Calculated band gaps of crystals of two elements

The table below lists the band gaps of 15 crystals of two elements, as calculated with r2SCAN in the unnamed plane-wave code. All structures were relaxed beforehand with r2SCAN+rVV10, and these geometries were kept for the present calculations. Unlike the other columns, the mean atomic mass is obtained directly from the composition.

```json
[
  {"crystal": "CO2", "structure": "P4_2/mnm", "band gap (eV)": 7.3, "mean atomic mass (u)": 14.7},
  {"crystal": "SnS", "structure": "Cmcm", "band gap (eV)": 0.3, "mean atomic mass (u)": 75.4},
  {"crystal": "WTe2", "structure": "P6_3/mmc", "band gap (eV)": 1.0, "mean atomic mass (u)": 146.3},
  {"crystal": "CdS", "structure": "Cmcm", "band gap (eV)": 0.8, "mean atomic mass (u)": 72.2},
  {"crystal": "WO2", "structure": "fluorite", "band gap (eV)": 0.0, "mean atomic mass (u)": 71.9},
  {"crystal": "NiSe2", "structure": "P6_3/mmc", "band gap (eV)": 0.0, "mean atomic mass (u)": 72.2},
  {"crystal": "CO2", "structure": "rutile", "band gap (eV)": 7.3, "mean atomic mass (u)": 14.7},
  {"crystal": "TiS2", "structure": "R-3m", "band gap (eV)": 0.2, "mean atomic mass (u)": 37.3},
  {"crystal": "MnS2", "structure": "R-3m", "band gap (eV)": 0.5, "mean atomic mass (u)": 39.7},
  {"crystal": "BN", "structure": "P6_3/mmc", "band gap (eV)": 4.8, "mean atomic mass (u)": 12.4},
  {"crystal": "MoS2", "structure": "P6_3/mmc", "band gap (eV)": 1.0, "mean atomic mass (u)": 53.4},
  {"crystal": "Sn2Te", "structure": "Cmcm", "band gap (eV)": 0.0, "mean atomic mass (u)": 121.7},
  {"crystal": "CO2", "structure": "Cmce", "band gap (eV)": 7.3, "mean atomic mass (u)": 14.7},
  {"crystal": "SnO", "structure": "Pmn2_1", "band gap (eV)": 1.7, "mean atomic mass (u)": 67.4},
  {"crystal": "CO2", "structure": "R-3c", "band gap (eV)": 7.4, "mean atomic mass (u)": 14.7}
]
```

The mean band gap is 7.3 eV among the 4 crystals that contain carbon and 0.9 eV among those that do not. When the crystals are compared in pairs, the one with the larger band gap usually has the lower mean atomic mass. This does not hold for WTe2 compared with WO2. With a larger band gap, 1.0 eV versus 0.0 eV, WTe2 nonetheless has a higher mean atomic mass, 146.3 u versus 71.9 u.